Table of density, Fermi velocity and density of states near the Fermi level: crystals of space group P4/mmm that contain nitrogen

I ran r2SCAN calculations in GPAW 26.7.0 for 12 crystals of space group P4/mmm that contain nitrogen and collected their density, Fermi velocity and density of states near the Fermi level in the table below. Mean atomic mass is taken from the formula and is not an output of the runs.

| crystal | density (g/cm³) | mean atomic mass (u) | mean Fermi velocity (×10⁵ m/s) | DOS within 0.2 eV of the Fermi level (states/eV per atom) |
|---|---|---|---|---|
| TiVN2 | 5.8 | 31.7 | 5.0 | 0.65 |
| MoSiN2 | 6.4 | 38.0 | 5.9 | 0.56 |
| TiNbCN | 6.7 | 41.7 | 7.8 | 0.36 |
| Nb2SiN | 6.8 | 57.0 | 5.8 | 0.58 |
| TiMoN2 | 7.3 | 43.0 | 5.4 | 0.59 |
| ZrNbCN | 7.4 | 52.5 | 8.2 | 0.36 |
| ZrMoN2 | 8.1 | 53.8 | 5.0 | 0.64 |
| NbMoCN | 8.4 | 53.7 | 6.2 | 0.54 |
| TiTaCN | 10.2 | 63.7 | 8.3 | 0.33 |
| HfNbCN | 10.7 | 74.4 | 8.5 | 0.34 |
| HfMoN2 | 11.5 | 75.6 | 5.0 | 0.64 |
| TaRuCN | 12.3 | 77.0 | 3.9 | 0.65 |

TaRuCN has the highest density in the table, 12.3 g/cm³, and TiVN2 has the lowest density, 5.8 g/cm³. As a rule in this table, a higher density goes together with a higher mean atomic mass. I note ZrNbCN against Nb2SiN as an exception: the density is 7.4 g/cm³ vs. 6.8 g/cm³, so the density of ZrNbCN is higher, while its mean atomic mass, 52.5 u, is lower than the 57.0 u I get for Nb2SiN. I checked why Nb2SiN falls behind ZrNbCN in density when its atoms are heavier. The volume per atom is 13.901 Å³ for Nb2SiN and 11.737 Å³ for ZrNbCN, and density is mass over volume per atom, so the extra room settles it. Down one group, with everything else fixed, the density goes up step by step: TiMoN2 7.3 g/cm³, ZrMoN2 8.1 g/cm³, HfMoN2 11.5 g/cm³. Whether every crystal here can actually be made is not something these calculations show. Some are only known on paper.